For 7 crystals that contain oxygen, the band gaps were calculated with r2SCAN+rVV10 using VASP, and the results are collected in the table below. Before these calculations, all structures had been relaxed with r2SCAN. Unlike the other columns, the mean atomic mass requires no calculation, as it is fixed by the formula.

```
crystal,structure,mean atomic mass (u),band gap (eV)
Sr2ScTaO6,P4/mmm,50,1.71
MgSnO3,R-3,38,3.45
BaCuO2,Cmcm,58,0.00
ZrHfGe2O8,P-1,45,3.22
LaTiSO2,P4/mmm,50,0.00
ZrHfTi2O8,Cm,41,3.14
LaB2BrO4,P-1,38,4.06
```

On the whole, the mean atomic mass tends to fall as the band gap rises. Compare ZrHfGe2O8 with ZrHfTi2O8: the former has the larger band gap, at 3.22 eV against 3.14 eV, but its mean atomic mass of 45 u is higher than the 41 u of ZrHfTi2O8.